Distance to the site's neighbours and change in volume per atom of tantalum-doped crystals that contain gallium

For 6 tantalum-doped crystals that contain gallium, the distance to the site's neighbours and change in volume per atom below were calculated with PBEsol in the unnamed plane-wave code.

```
crystal	crystal structure	defect	mean distance to neighbours (Å)	change in volume (%)
ThGa2	P6/mmm	Ta-doped, cell of 24 atoms	3.103	-3.36
Ti6Ga2C	P4/mmm	Ta-doped, cell of 36 atoms	2.838	0.18
ZrTi2Ga4	I4/mmm	Ta-doped, cell of 28 atoms	2.731	-1.18
GaP	zinc blende	Ta-doped, cell of 32 atoms	2.405	0.98
InGaZnO4	R3m	Ta-doped, cell of 28 atoms	2.026	1.56
Ga2O3	C2/m	Ta-doped, cell of 40 atoms	1.949	1.49
```

The change in volume per atom tends to be smaller where the distance to the site's neighbours is larger. One exception: Ta-doped Ti6Ga2C has a larger distance to the site's neighbours than Ta-doped ZrTi2Ga4 (2.838 Å against 2.731 Å), while its change in volume per atom is larger (0.18 % against -1.18 %).